**Table of distance to the site's neighbours and change in volume per atom for mercury-doped crystals**

The table contains 12 mercury-doped crystals together with their distance to the site's neighbours and change in volume per atom, which were calculated with SevenNet-0 in SevenNet.

\begin{tabular}{lrrrr}
\hline
crystal & crystal structure & defect & mean distance to neighbours (Å) & change in volume (\%) \\
\hline
Cd2Si2As3P & C2 & Hg-doped, cell of 32 atoms & 2.672 & 0.10 \\
GaAlN2 & C222 & Hg-doped, −0.5\% biaxial strain in the (110) plane, cell of 32 atoms & 2.198 & 2.30 \\
LiF & I4/mmm & Hg-doped, +0.5\% biaxial strain in the (001) plane, cell of 32 atoms & 2.532 & 13.33 \\
Li9Al4 & C2/m & Hg-doped, cell of 26 atoms & 2.982 & 1.09 \\
InN & zinc blende & Hg-doped, cell of 32 atoms & 2.320 & 1.36 \\
Sc3AlN4 & R-3m & Hg-doped, cell of 32 atoms & 2.326 & 3.94 \\
Al3Ga & Cmmm & Hg-doped, cell of 32 atoms & 2.973 & 1.61 \\
InCu3O2 & R-3m & Hg-doped, cell of 24 atoms & 2.553 & 0.68 \\
ZnCdSi2P4 & I-4 & Hg-doped, cell of 40 atoms & 2.570 & -0.04 \\
Al2O3 & R-3c & Hg-doped, cell of 70 atoms & 2.296 & 2.07 \\
PbTe & rock salt & Hg-doped, cell of 32 atoms & 3.253 & -0.83 \\
ScZnAlO4 & R3m & Hg-doped, cell of 28 atoms & 2.219 & 5.28 \\
\hline
\end{tabular}

I found that a larger change in volume per atom usually went together with a smaller distance to the site's neighbours. The trend was broken by Hg-doped LiF and Hg-doped GaAlN2: although the change in volume per atom of Hg-doped LiF (13.33 %) was larger than that of Hg-doped GaAlN2 (2.30 %), its distance to the site's neighbours (2.532 Å) was larger than that of Hg-doped GaAlN2 (2.198 Å).

A second departure from the tendency appeared for Hg-doped Li9Al4 against Hg-doped ZnCdSi2P4. The larger change in volume per atom belonged to Hg-doped Li9Al4 (1.09 %, compared with -0.04 % for Hg-doped ZnCdSi2P4), but the distance to the site's neighbours we calculated for Hg-doped Li9Al4 (2.982 Å) is larger than that for Hg-doped ZnCdSi2P4 (2.570 Å). Of all the crystals in the table, Hg-doped LiF had the largest change in volume per atom (13.33 %), and Hg-doped PbTe had the smallest change in volume per atom (-0.83 %).